I ran LDA calculations in CP2K on 12 films with (100) faces to get their minimum direct gap and ionisation energy. The table gives the results. Before these calculations I relaxed the structures with HSE06.

```
crystal          crystal structure    film  minimum direct gap (eV)  ionisation energy (eV)
Pb3O4(100)                    Pbam  17.0 Å                     1.40                    6.52
AlAgHg2S4(100)               I-42m   5.8 Å                     2.01                    6.32
Mg2CdSeS2(100)              Cmc2_1  18.5 Å                     2.20                    6.17
Zn2GaNO2(100)               Cmc2_1   9.6 Å                     1.45                    5.94
ZnAlNO(100)                 Pca2_1  11.0 Å                     1.79                    5.79
Cd3Hg2SeS4(100)              I-4m2   6.3 Å                     0.98                    5.57
Zn4CdTeSe4(100)               Imm2   8.2 Å                     1.44                    5.52
Bi2SO2(100)                   Pnnm   5.7 Å                     1.44                    5.46
Ag2SnSeS2(100)              Cmc2_1  18.3 Å                     0.51                    5.45
Ga2In3P5(100)                I-4m2   6.0 Å                     0.79                    5.35
Cd2SiSnP4(100)                 I-4  11.5 Å                     0.86                    5.20
GeSn4Te5(100)                   I4   4.9 Å                     0.57                    4.65
```

On the whole, the ionisation energy is higher where the minimum direct gap is larger. Compare ZnAlNO(100) with Pb3O4(100): the first has the larger minimum direct gap (1.79 eV against 1.40 eV) and still the lower ionisation energy (5.79 eV against 6.52 eV). Of all entries, Pb3O4(100) comes out with the highest ionisation energy (6.52 eV), while GeSn4Te5(100) has the lowest (4.65 eV). The 3 crystals that contain tin have a mean ionisation energy of 5.10 eV, the others one of 5.85 eV.